**Crystals of three elements and their calculated densities of states near the Fermi level**

Table 1 gives calculated values of densities of states near the Fermi level for 14 crystals of three elements. The calculations used LDA and were run in SIESTA. The geometries used here come from an earlier relaxation with PBEsol. Unlike the other columns, the mean atomic mass comes from the formula alone.

```
crystal    structure  DOS within 0.2 eV of the Fermi level (states/eV per atom)  mean atomic mass (u)
Ti3Al3C4        P3m1                                                       0.53                    27
FeNiB           Ima2                                                       0.82                    42
TiPdSi2       Pmc2_1                                                       0.43                    53
HfTi2N3        P-3m1                                                       0.34                    53
V6GePb         P-6m2                                                       1.27                    73
TaAl2Cu       I4/mmm                                                       1.16                    75
Cs2AuF4       I4/mmm                                                       0.36                    77
HfTiC           Cmmm                                                       0.61                    79
WSiGe           Cmcm                                                       0.17                    95
NbWSe4          Cmmm                                                       0.70                    99
Zr3In2Ag3       Pmm2                                                       0.81                   103
Fe3Co2Pt3      P-4m2                                                       0.99                   109
ZrHf3N2         Amm2                                                       0.45                   109
Ta2WMo2         C2/m                                                       0.49                   148
```

At 1.27 states/eV per atom, the density of states near the Fermi level of V6GePb is the highest in the set. At 0.17 states/eV per atom, that of WSiGe is the lowest. The density of states near the Fermi level and the mean atomic mass do not appear to be related in any clear way in these data. FeNiB and Zr3In2Ag3 have nearly the same density of states near the Fermi level, 0.82 states/eV per atom and 0.81 states/eV per atom. Their mean atomic masses differ clearly, at 42 u and 103 u.